### A table of crystals that contain tungsten and their basal-plane phonon-limited resistivity at 300 K, c-axis Drude plasma energy and basal-plane product of resistivity and mean free path

The table below lists the basal-plane phonon-limited resistivity at 300 K, c-axis Drude plasma energy and basal-plane product of resistivity and mean free path of 10 crystals that contain tungsten. All values were calculated with PBEsol in the unnamed plane-wave code.

| crystal | basal-plane phonon-limited resistivity at 300 K (μΩ cm) | c-axis Drude plasma energy (eV) | basal-plane product of resistivity and mean free path (×10⁻¹⁶ Ω m²) |
|---|---|---|---|
| CuIr2W (P4/mmm) | 11 | 6.11 | 5.1 |
| TaW (P4/mmm) | 8 | 6.17 | 6.3 |
| TaW2N3 (P-62m) | 21 | 6.54 | 7.8 |
| TaW2Mo (P4mm) | 4 | 7.32 | 8.6 |
| Ta2W3 (R-3m) | 5 | 5.79 | 10.3 |
| WMoC2 (P-3m1) | 24 | 3.94 | 12.8 |
| TaNb2WC2 (P3m1) | 20 | 4.52 | 14.7 |
| TiNbAlW (P4mm) | 37 | 2.52 | 19.5 |
| TiWGe (I4mm) | 51 | 3.85 | 20.5 |
| WMoSi3Ge (P4mm) | 16 | 2.87 | 56.1 |

Of all the crystals in the table, TiWGe has the highest basal-plane phonon-limited resistivity at 300 K, 51 μΩ cm, and TaW2Mo has the lowest, 4 μΩ cm. There is a tendency here: a higher basal-plane phonon-limited resistivity at 300 K usually goes along with a lower c-axis Drude plasma energy.

TaW2N3 and Ta2W3 go against this. With 21 μΩ cm, TaW2N3 has the higher basal-plane phonon-limited resistivity at 300 K (for Ta2W3 it is 5 μΩ cm), but the c-axis Drude plasma energy of TaW2N3, 6.54 eV, is higher than that of Ta2W3, 5.79 eV. A further exception shows up when we compare WMoC2 with WMoSi3Ge. Even though WMoC2 has the higher basal-plane phonon-limited resistivity at 300 K of the two (24 μΩ cm versus 16 μΩ cm), the c-axis Drude plasma energy of WMoC2 is higher, with 3.94 eV while WMoSi3Ge reaches 2.87 eV. The 5 crystals that contain tantalum have a mean basal-plane phonon-limited resistivity at 300 K of 12 μΩ cm. For the others, the mean is 28 μΩ cm.